# Table of crystals of space group R-3m that contain tellurium with lattice parameter a and density

For 6 crystals of space group R-3m that contain tellurium I ran PBEsol calculations in CP2K. The table gives the resulting lattice parameter a and density.

```
crystal       a (Å)  density (g/cm³)
In2TeS       4.1969              6.3
YTlTe2       4.3722              6.9
GeSb2Te2Se2  4.1702              6.4
CdPbTe2      4.4457              7.7
Cd2TeSe      4.1238              7.1
Sn2TeSe      4.3845              6.2
```

The lattice parameter a is largest for CdPbTe2, with 4.4457 Å, and smallest for Cd2TeSe, with 4.1238 Å. I find no clear relation between the lattice parameter a and the density in this table. 3 crystals contain selenium. Their lattice parameter a averages 4.2262 Å, against 4.3383 Å for the remaining ones.